Crystals that contain niobium: density, volume per atom and Fermi velocity

10 crystals that contain niobium, each with its density, volume per atom and Fermi velocity. The numbers come from my r2SCAN calculations in the unnamed code.

\begin{tabular}{lrrrr}
\hline
crystal & structure & density (g/cm³) & volume per atom (Å³) & mean Fermi velocity (×10⁵ m/s) \\
\hline
TiNbC & P3m1 & 6.2 & 13.541 & 2.7 \\
NbP2 & P6/mmm & 5.8 & 14.770 & 6.8 \\
TiNbRuMo & F-43m & 9.0 & 15.572 & 4.1 \\
TaNbSi2 & Immm & 8.8 & 15.622 & 8.0 \\
NbAl2Pt & I-4m2 & 9.1 & 15.637 & 3.5 \\
NbVSi & P3m1 & 5.9 & 16.005 & 4.8 \\
TiNbMo2 & F-43m & 8.5 & 16.188 & 5.2 \\
Nb2AsP & Imm2 & 7.2 & 16.769 & 3.3 \\
ScNbMo2 & P2/m & 7.9 & 17.310 & 4.2 \\
Nb3Al & Immm & 7.2 & 17.635 & 3.4 \\
\hline
\end{tabular}

NbAl2Pt has the highest density in the table, 9.1 g/cm³. NbP2 has the lowest, 5.8 g/cm³. The volume per atom and the density show no clear connection here. To get density in g/cm³, I divide the mean atomic mass in u by the volume per atom in Å³ and multiply by 1.6605. Averaged over the 3 crystals that contain molybdenum, the density is 8.5 g/cm³. For the others it is 7.2 g/cm³.